The following table gathers the density of states near the Fermi level, Young's modulus and volume per atom of 11 crystals that contain tungsten. All values come from calculations with PBEsol, carried out in the unnamed code.

| crystal | structure | DOS within 0.2 eV of the Fermi level (states/eV per atom) | Young's modulus (GPa) | volume per atom (Å³) |
|---|---|---|---|---|
| TaW2CN2 | P-6m2 | 0.3 | 623.1 | 10.301 |
| WMoN2 | P-3m1 | 0.4 | 618.6 | 9.858 |
| W4C3 | Cmmm | 0.4 | 532.6 | 11.079 |
| Ru6WMo | P-6m2 | 1.0 | 468.8 | 13.829 |
| ZrHf2WN4 | P3m1 | 0.4 | 360.8 | 11.083 |
| RhIrW6 | Pm-3 | 1.0 | 355.4 | 15.291 |
| TiIr2W | P4/mmm | 0.8 | 330.1 | 14.691 |
| ZrAl2W3C2 | P3m1 | 0.4 | 301.9 | 13.860 |
| RuWN2 | P3m1 | 0.6 | 233.6 | 11.141 |
| NbWSi2 | Immm | 0.6 | 208.4 | 14.808 |
| TiAl5WMo | P4/mmm | 0.7 | 151.8 | 15.232 |

On the whole, crystals with a larger volume per atom tend to have a lower Young's modulus, although the trend is not without exceptions. RhIrW6 is one case that doesn't fit. Its volume per atom of 15.291 Å³ is larger than the 11.141 Å³ of RuWN2. Its Young's modulus of 355.4 GPa is higher than the 233.6 GPa of RuWN2. The Young's modulus is highest for TaW2CN2, where it reaches 623.1 GPa, and lowest for TiAl5WMo, where it comes to 151.8 GPa.